Listed below are 10 crystals of four elements with their elastic constant C44 and Debye temperature. All values were calculated with MACE-MPA-0, using MACE.

```
crystal      structure  C44 (GPa)  elastic Debye temperature (K)
Mg3Si2GeAs6       P31m      13.03                            219
LaNbGe2O8        I-4m2      48.07                            450
SrCaRu2O6        Fm-3m      54.25                            437
ScAl2BiO6       P4/mmm     108.43                            610
Ti2Nb2VN5          R3m     180.99                            672
Sr2GaSbO6       P4/mmm      82.86                            535
CaLa2MnO6          R-3      32.55                            370
GaIn2As2P        I-4m2      38.35                            254
AlGa5Sb3As3       P3m1      23.84                            261
ScAlInN3          P3m1      99.25                            650
```

At the top of the range in elastic constant C44 stands Ti2Nb2VN5, with 180.99 GPa. At the bottom stands Mg3Si2GeAs6, with 13.03 GPa. On the whole, the elastic constant C44 is higher where the Debye temperature is higher. LaNbGe2O8 goes against this. Its Debye temperature is higher than that of SrCaRu2O6 (450 K against 437 K), yet its elastic constant C44 is lower (48.07 GPa against 54.25 GPa).

A calculated crystal is not necessarily one that can be made, and some of those here exist only on paper.